In this example we look at 9 crystals of space group R-3. For each of them the table gives the maximum zone-centre phonon frequency without LO shift, density and volume per atom, all calculated with MACE-MPA-0 using MACE.

| crystal | max. phonon at Γ, no LO shift (cm⁻¹) | density (g/cm³) | volume per atom (Å³) |
|---|---|---|---|
| TiTeH2O6 | 1255.2 | 5.1 | 8.87 |
| TiCdB2O6 | 1153.6 | 4.4 | 10.46 |
| Sc3AlO6 | 708.0 | 3.9 | 11.11 |
| Bi2TeO6 | 673.2 | 7.2 | 16.43 |
| La2PtSiO6 | 633.9 | 7.8 | 12.65 |
| ScGaO3 | 633.7 | 4.9 | 11.01 |
| SnPb3O6 | 615.6 | 9.2 | 15.07 |
| La2PtGeO6 | 539.1 | 8.0 | 13.26 |
| La2PtSnO6 | 526.0 | 8.0 | 14.22 |

Of all the crystals listed, TiTeH2O6 has the highest maximum zone-centre phonon frequency without LO shift (1255.2 cm⁻¹) and La2PtSnO6 the lowest (526.0 cm⁻¹). The density and the maximum zone-centre phonon frequency without LO shift generally move in opposite directions here: where the density is higher, the maximum zone-centre phonon frequency without LO shift is usually lower. An exception can be found in TiTeH2O6 and Sc3AlO6. With 5.1 g/cm³, TiTeH2O6 has a higher density than Sc3AlO6 with 3.9 g/cm³, yet its maximum zone-centre phonon frequency without LO shift (1255.2 cm⁻¹) is higher than the maximum zone-centre phonon frequency without LO shift of Sc3AlO6 (708.0 cm⁻¹). A second exception comes from Bi2TeO6 and ScGaO3. Of the two, Bi2TeO6 has the higher density, 7.2 g/cm³ against 4.9 g/cm³, yet its maximum zone-centre phonon frequency without LO shift of 673.2 cm⁻¹ is higher than the 633.7 cm⁻¹ of ScGaO3. If we separate the crystals that contain lanthanum from the others, we find a mean maximum zone-centre phonon frequency without LO shift of 566.3 cm⁻¹ for these 3 and 839.9 cm⁻¹ for the remaining ones.